The table lists the longitudinal speed of sound, bulk modulus, minimum optical phonon frequency and Poisson's ratio of 14 crystals that contain palladium. All values were calculated with EAM in LAMMPS.

```
crystal             longitudinal speed of sound (km/s)  bulk modulus (GPa)  min. optical phonon at Γ (cm⁻¹)  Poisson's ratio
Fe6CoPd (Amm2)                                    5.66               181.3                            101.1             0.32
Co2Ni4Pd (R-3m)                                   5.33               174.1                             53.7             0.33
Co3Pd2 (P-3m1)                                    5.12               185.5                             35.0             0.36
Co5Pd2 (C2/m)                                     5.11               181.8                             94.3             0.36
Ni3Pd (Cu3Au type)                                4.97               157.1                            160.2             0.32
CoNi2Pd (I-4m2)                                   4.94               160.4                            161.0             0.34
FePd (C2/m)                                       4.93               176.5                             97.5             0.36
Co3Ni2Pd3 (Pmm2)                                  4.89               168.4                             50.5             0.36
AlPd3 (Cu3Au type)                                4.71               152.9                            116.8             0.37
CuPd3 (Pmmm)                                      4.66               179.1                             88.1             0.38
Ni3Pd2 (C2/m)                                     4.54               150.0                            104.6             0.36
Ag2Pd7 (P-31m)                                    4.41               170.6                             68.5             0.38
Cu3Pd (Cu3Au type)                                4.12               123.3                            140.0             0.38
Cu4AuPd3 (Pmm2)                                   4.07               144.2                             70.2             0.38
```

The range of the bulk modulus runs from 123.3 GPa for Cu3Pd to 185.5 GPa for Co3Pd2. Crystals with a higher longitudinal speed of sound mostly have a higher bulk modulus as well. This is a tendency, not a strict rule.

Compare Ni3Pd with CuPd3. The longitudinal speed of sound of Ni3Pd is higher, 4.97 km/s against 4.66 km/s. But the bulk modulus of Ni3Pd is lower, 157.1 GPa against 179.1 GPa. The mean bulk modulus is 148.9 GPa for the 3 crystals that contain copper. It is 169.0 GPa for the others.